**Results for crystals of three elements: longitudinal speed of sound and bulk modulus**

This page collects calculated longitudinal speed of sound and bulk modulus for 15 crystals of three elements. The calculations used r2SCAN as implemented in the unnamed plane-wave code.

```
crystal    structure  longitudinal speed of sound (km/s)  bulk modulus (GPa)
Sn9Pb3O16       C222                                 3.5                55.3
In2AsP        Pmn2_1                                 4.5                62.7
NiPt3Si4          Pm                                 5.2               188.3
Ge3SeS2        P-3m1                                 5.2                66.0
CdWN2       P6_3/mmc                                 5.3               219.8
RuWMo2       Heusler                                 5.7               290.1
Mg2Ni3N         R-3m                                 6.1               142.4
LaRu3B2       P6/mmm                                 6.2               221.7
ZnGeP2         P-4m2                                 6.2                84.8
Si4GeSn         P3m1                                 6.4                78.7
Al2CoNi      Heusler                                 7.3               173.4
MgWN2       P6_3/mmc                                 7.5               278.7
TiNbN2         P-6m2                                 8.9               299.1
SiGe3O8         P2/m                                 9.1               265.7
TiMoN2         P-6m2                                 9.3               324.6
```

Across the table the bulk modulus ranges from 55.3 GPa for Sn9Pb3O16 to 324.6 GPa for TiMoN2. Crystals with a higher bulk modulus mostly have a higher longitudinal speed of sound as well. CdWN2 and Si4GeSn break the pattern. CdWN2 has the higher bulk modulus, 219.8 GPa to 78.7 GPa, but its longitudinal speed of sound is lower, 5.3 km/s to 6.4 km/s. A further case is RuWMo2 against Al2CoNi: bulk modulus of 290.1 GPa for RuWMo2 and 173.4 GPa for Al2CoNi, so RuWMo2 has the higher bulk modulus, whereas the longitudinal speed of sound of RuWMo2 is lower (5.7 km/s against 7.3 km/s).